Crystals of three elements: net spin moments per atom

The table below lists the net spin moments per atom of 11 crystals of three elements, calculated with PBEsol in the unnamed code. The mean atomic mass is not a result of the calculations. It follows directly from the chemical formula.

| crystal | net moment per atom (μB) | mean atomic mass (u) |
|---|---|---|
| GdInPt4 (F-43m) | 1.2 | 175 |
| Mn2PtIr (C2/m) | 0.7 | 124 |
| Co3Cu3Sn2 (R-3m) | 0.4 | 76 |
| TbYAl4 (P6/mmm) | 1.0 | 59 |
| Fe7Co4Ni3 (P4/mmm) | 2.0 | 57 |
| MnAlCo2 (Heusler) | 1.0 | 50 |
| CoSnF6 (Fm-3m) | 0.4 | 36 |
| MgVS2 (C2/m) | 0.0 | 35 |
| ZrVO4 (Pmc2_1) | 0.2 | 34 |
| TiVO4 (Pc) | 0.2 | 27 |
| RbFeH4 (P4/mmm) | 0.0 | 24 |

As a rule, though not without exception, a crystal with a larger net spin moment per atom also has a higher mean atomic mass. Compare Fe7Co4Ni3 and Mn2PtIr: the net spin moment per atom is 2.0 μB for Fe7Co4Ni3 and 0.7 μB for Mn2PtIr, so Fe7Co4Ni3 has the larger net spin moment per atom. Its mean atomic mass, however, is lower: 57 u against 124 u. For the 3 entries that contain vanadium, the net spin moment per atom averages 0.1 μB. For all other entries it averages 0.8 μB.